We consider here 15 magnesium vacancies, whose maximum atomic spin moment, maximum gap near the Fermi level and outward shift of the neighbours were computed with PBEsol in the unnamed code and are listed in the table that follows.

| crystal | crystal structure | defect | max. spin moment of an atom (μB) | max. gap near the Fermi level (eV) | mean outward shift of neighbours (Å) |
|---|---|---|---|---|---|
| Mg2Pd3O8 | P6_3mc | Mg vacancy (6-fold site), cell of 25 atoms | 0.16 | 0.762 | 0.06 |
| MgGa2GeN4 | I-4 | Mg vacancy, cell of 31 atoms | 0.35 | 0.998 | 0.15 |
| Mg6NiO8 | Fm-3m | Mg vacancy, cell of 29 atoms | 0.27 | 1.048 | 0.08 |
| Mg2Zn3CdO6 | R3 | Mg vacancy (site 2 of 2), cell of 23 atoms | 0.34 | 1.090 | 0.20 |
| MgCdSeS | P3m1 | Mg vacancy, cell of 35 atoms | 0.23 | 1.395 | -0.14 |
| Mg2ZnCdO4 | Pm | Mg vacancy (site 2 of 2), +0.8% biaxial strain in the (001) plane, cell of 31 atoms | 0.30 | 1.488 | 0.45 |
| MgZnO2 | R3m | Mg vacancy, cell of 27 atoms | 0.30 | 1.842 | 0.21 |
| Mg4ZnCdO6 | Pm | Mg vacancy (site 2 of 4), cell of 23 atoms | 0.31 | 2.276 | 0.13 |
| Mg2SeS | P-4m2 | Mg vacancy, cell of 31 atoms | 0.28 | 2.295 | -0.07 |
| MgS | P6_3mc | Mg vacancy (site 3 of 4), cell of 63 atoms | 0.38 | 2.496 | 0.22 |
| MgH2 | rutile | Mg vacancy, cell of 47 atoms | 0.16 | 3.027 | 0.00 |
| Mg2TiGeO6 | R3 | Mg vacancy (site 2 of 2), cell of 39 atoms | 0.20 | 3.209 | 0.10 |
| Mg14Ge5O24 | Pbam | Mg vacancy (site 6 of 6), cell of 85 atoms | 0.34 | 3.340 | 0.13 |
| Mg2SiO4 | spinel | Mg vacancy, cell of 55 atoms | 0.17 | 4.705 | 0.09 |
| MgSiO3 | R3c | Mg vacancy, cell of 39 atoms | 0.20 | 5.202 | 0.09 |

On the whole, crystals with a larger outward shift of the neighbours also have a larger maximum atomic spin moment, though the tendency is not without exceptions. The tendency does not hold for the Mg vacancy in Mg2SiO4 and the Mg vacancy in Mg2SeS. Although the outward shift of the neighbours of the Mg vacancy in Mg2SiO4 is larger (0.09 Å as against -0.07 Å), its maximum atomic spin moment of 0.17 μB is smaller than the 0.28 μB of the Mg vacancy in Mg2SeS.